Calculations with PBEsol in the unnamed plane-wave code gave lattice parameter c, longitudinal speed of sound and mean nearest-neighbour distance for 6 crystals of space group Aem2. The table collects the results. Mean atomic masses come from the chemical formula alone. These results say nothing about whether each crystal can be synthesized. Some of the crystals exist only on paper.

| crystal | c (Å) | longitudinal speed of sound (km/s) | mean nearest-neighbour distance (Å) | mean atomic mass (u) |
|---|---|---|---|---|
| VMoSi2Ge2 | 7.9915 | 7.29 | 2.59 | 58.1 |
| CdCu2SiTe4 | 11.9437 | 3.59 | 2.55 | 97.2 |
| Li2HgSiSe4 | 10.9547 | 3.27 | 2.38 | 69.8 |
| Hf3TaSiGe | 9.1508 | 4.94 | 2.68 | 136.2 |
| Hf3TaSiC | 8.6831 | 5.07 | 2.50 | 126.1 |
| CdCu2SnTe4 | 12.2633 | 3.35 | 2.60 | 108.6 |

- Where the longitudinal speed of sound is higher, the lattice parameter c is usually smaller.
- One exception is CdCu2SiTe4. Its longitudinal speed of sound of 3.59 km/s exceeds the 3.27 km/s of Li2HgSiSe4. Its lattice parameter c, 11.9437 Å, is nevertheless larger than the 10.9547 Å of Li2HgSiSe4.
- Of the crystals in the table, VMoSi2Ge2 has the highest longitudinal speed of sound, at 7.29 km/s. The lowest longitudinal speed of sound belongs to Li2HgSiSe4, at 3.27 km/s.